The values below were calculated, not measured. They cover maximum shift of a host atom, defect formation energy and outward shift of the neighbours for 10 germanium vacancies in crystals that contain germanium and were obtained with SevenNet-0 in SevenNet.

| crystal | crystal structure | defect | max. shift of a host atom (Å) | defect formation energy (eV) | mean outward shift of neighbours (Å) |
|---|---|---|---|---|---|
| Si2GeO6 | C2 | Ge vacancy, cell of 35 atoms | 0.213 | 12.512 | -0.058 |
| ZrHfTiGeO8 | I-4 | Ge vacancy, cell of 59 atoms | 0.193 | 10.929 | 0.192 |
| Si2GeN4 | Pm | Ge vacancy (site 1 of 2), cell of 27 atoms | 0.195 | 8.441 | -0.016 |
| Ge3N4 | P31c | Ge vacancy (site 2 of 2), cell of 27 atoms | 0.265 | 8.318 | -0.029 |
| Si2Ge3Sn | I-4m2 | Ge vacancy (next to 4 Si), cell of 53 atoms | 0.394 | 2.315 | -0.385 |
| Si5Ge7 | C2 | Ge vacancy (next to 2 Ge and 2 Si), cell of 35 atoms | 0.345 | 1.806 | -0.298 |
| SiGe7Sn2 | Cm | Ge vacancy (site 7 of 7), cell of 29 atoms | 0.361 | 1.436 | -0.321 |
| SiGe3 | P3m1 | Ge vacancy (site 4 of 9), cell of 35 atoms | 0.316 | 1.355 | -0.307 |
| Si4Ge4SnC | Cm | Ge vacancy (site 4 of 4), cell of 29 atoms | 0.972 | 1.281 | -0.545 |
| Ge4SnC3 | P3m1 | Ge vacancy (site 4 of 4), cell of 31 atoms | 0.665 | 0.347 | 0.226 |

Of the crystals listed, the Ge vacancy in Si2GeO6 had the highest defect formation energy, 12.512 eV, and the Ge vacancy in Ge4SnC3 the lowest defect formation energy, 0.347 eV. In most pairs of crystals, the one with the larger maximum shift of a host atom had the lower defect formation energy. The Ge vacancy in Si2Ge3Sn and the Ge vacancy in SiGe3 did not fit the tendency. The Ge vacancy in Si2Ge3Sn had the larger maximum shift of a host atom, 0.394 Å against 0.316 Å, and still the higher defect formation energy, 2.315 eV against 1.355 eV. Crystals that contain tin, 4 in all, averaged 1.345 eV in defect formation energy, against 7.227 eV for the remaining ones. Each defect was neutral, and its energy was calculated for exchange of atoms with the pure elements.